This table gives calculated values of the lattice parameter a and density for 6 crystals of space group P-6m2, obtained with PBEsol+D3 in GPAW 26.7.0. No calculation is involved in the mean atomic mass, which follows from the composition given by the formula.

```json
[
  {"crystal": "Cd2SeS", "a (Å)": 3.860, "mean atomic mass (u)": 83.96, "density (g/cm³)": 6.71},
  {"crystal": "Ga2SeS", "a (Å)": 3.662, "mean atomic mass (u)": 62.62, "density (g/cm³)": 4.65},
  {"crystal": "GaInS2", "a (Å)": 3.696, "mean atomic mass (u)": 62.17, "density (g/cm³)": 4.48},
  {"crystal": "AlBAsN", "a (Å)": 3.250, "mean atomic mass (u)": 31.68, "density (g/cm³)": 3.30},
  {"crystal": "GaBPN", "a (Å)": 3.223, "mean atomic mass (u)": 31.38, "density (g/cm³)": 3.54},
  {"crystal": "AlBPN", "a (Å)": 3.161, "mean atomic mass (u)": 20.69, "density (g/cm³)": 2.32}
]
```

Of the crystals listed, Cd2SeS has the largest lattice parameter a, 3.860 Å, and AlBPN has the smallest, 3.161 Å. As a rule, a larger lattice parameter a goes with a higher mean atomic mass, though not in every case. Compare GaInS2 (lattice parameter a 3.696 Å, mean atomic mass 62.17 u) with Ga2SeS (lattice parameter a 3.662 Å, mean atomic mass 62.62 u). The lattice parameter a is larger for GaInS2, but the mean atomic mass is lower, contrary to the tendency. The mean lattice parameter a is 3.739 Å for the 3 crystals that contain sulfur and 3.211 Å for all others.